Calculated values of ionisation energy, band gap and electron affinity, films with (100) faces

Below are the ionisation energy, band gap and electron affinity of 7 films with (100) faces. All values come from revPBE calculations run in VASP 6.6.1. Geometries come from a prior relaxation with PBE.

| crystal | crystal structure | film | ionisation energy (eV) | band gap (eV) | electron affinity (eV) |
|---|---|---|---|---|---|
| In6BiSb2AsP2(100) | – | 9 Å, Bi at the surface | 4.14 | 0.3 | 3.84 |
| Al5AsP4(100) | I-4 | 13.2 Å | 4.98 | 0.5 | 4.48 |
| In3SbAsP(100) | – | 9 Å, As at the surface | 4.61 | 0.6 | 3.99 |
| In5Sb2As3(100) | Imm2 | 9.0 Å | 4.68 | 0.8 | 3.89 |
| SiGe(100) | Pmma | 15.8 Å, H-capped | 4.42 | 0.9 | 3.55 |
| AlGa2As2P(100) | Imm2 | 8.0 Å | 5.14 | 1.2 | 3.94 |
| MgZnO2(100) | Pmn2_1 | 9.9 Å | 5.57 | 2.1 | 3.43 |

Ranked by ionisation energy, the crystals largely follow the same ranking in band gap, but the match is not exact. The tendency does not hold for Al5AsP4(100) and SiGe(100). Although Al5AsP4(100) has a higher ionisation energy (4.98 eV against 4.42 eV), its band gap is smaller (0.5 eV against 0.9 eV). Of the crystals in the table, MgZnO2(100) has the largest band gap, at 2.1 eV, and In6BiSb2AsP2(100) has the smallest band gap, at 0.3 eV.